Computed mean nearest-neighbour distance and minimum direct gap across single layers that contain selenium

The following table gives mean nearest-neighbour distance and minimum direct gap for each of 7 single layers that contain selenium, as calculated at the PBE level in VASP 6.6.1.

\begin{tabular}{lrr}
\hline
crystal & mean nearest-neighbour distance (Å) & minimum direct gap (eV) \\
\hline
NbGaSe2S2 & 2.41 & 0.2 \\
Pt3GeSe4 & 2.50 & 0.2 \\
Ga2Bi2Te2SeS3 & 2.53 & 0.4 \\
Ga2In2Se3S & 2.54 & 1.6 \\
ZrSn3Se4S4 & 2.64 & 0.8 \\
SnPbTeSe & 2.87 & 0.7 \\
ScBiTe2Se & 2.94 & 1.1 \\
\hline
\end{tabular}

There is a general tendency for the mean nearest-neighbour distance to be larger in crystals whose minimum direct gap is larger. Against this trend, Ga2In2Se3S has a larger minimum direct gap than SnPbTeSe (1.6 eV versus 0.7 eV), and still the mean nearest-neighbour distance of Ga2In2Se3S is smaller: 2.54 Å against 2.87 Å. The largest mean nearest-neighbour distance in the table belongs to ScBiTe2Se, at 2.94 Å, and the smallest to NbGaSe2S2, at 2.41 Å.